# The mean nearest-neighbour distance and effective electron mass of single layers as calculated

Here we gather the calculated mean nearest-neighbour distance and effective electron mass of 13 single layers. Every value was obtained with PBE+D3(BJ) using VASP.

```
crystal      mean nearest-neighbour distance (Å)  electron mass (mₑ)
In2TeSe                                   2.7550               0.174
GaIn3Se4                                  2.5890               0.177
GaIn3Te2Se2                               2.6549               0.180
In6Se5S                                   2.6217               0.194
In3Se2S                                   2.5996               0.204
BiSbS2I2                                  2.7510               0.273
In6Te3Se2S                                2.7238               0.301
GeS2                                      2.2469               0.307
Sn3Se4S2                                  2.6533               0.337
WSeS                                      2.4557               0.429
TeO2                                      1.9365               0.524
ZnSn3O4                                   2.1060               0.781
MgSn5O6                                   2.1497               0.998
```

If we order the crystals by effective electron mass, we see that those with a larger effective electron mass mostly have a smaller mean nearest-neighbour distance, though not in every case. A counterexample is provided by In6Te3Se2S, whose effective electron mass of 0.301 mₑ is larger than the 0.177 mₑ of GaIn3Se4, while its mean nearest-neighbour distance (2.7238 Å) is nevertheless larger than the 2.5890 Å of GaIn3Se4. The mean nearest-neighbour distance ranges from 1.9365 Å for TeO2 up to 2.7550 Å for In2TeSe, so these two crystals mark the smallest and the largest mean nearest-neighbour distance in the table.